# Crystals that contain tantalum, with computed shear modulus, elastic constant C33 and formation energy

Listed below are the shear modulus, elastic constant C33 and formation energy of 9 crystals that contain tantalum. None of the values is taken from experiment: each was calculated with PET-OMAD-S, with UPET used for the runs.

```
crystal    structure  shear modulus (GPa)  C33 (GPa)  formation energy (eV/atom)
Ta2Nb2VN5      P-6m2                  202        720                     -1.3343
Ta4VC5          R-3m                  168        458                     -0.6407
TaW2Mo        P4/mmm                   94        396                     -0.0562
Ta2WSi3C6       P3m1                   82        380                      0.1209
Ta6AlSiC4      P-6m2                  117        339                     -0.6270
Ta2Pt6Si         P-6                   33        280                     -0.5561
Ti2TaW3         P3m1                   58        272                     -0.0588
Ta2Al5Ag      P4/mmm                   73        213                     -0.1300
TaPt6SiGe        P-6                   47        213                     -0.4827
```

If the crystals are compared pairwise, the one with the higher shear modulus mostly also has the higher elastic constant C33. If Ta2Al5Ag is compared with Ta2Pt6Si, the tendency is seen to be reversed. The shear modulus of Ta2Al5Ag (73 GPa) is higher than that of Ta2Pt6Si (33 GPa), whereas its elastic constant C33 (213 GPa) is lower than that of Ta2Pt6Si (280 GPa).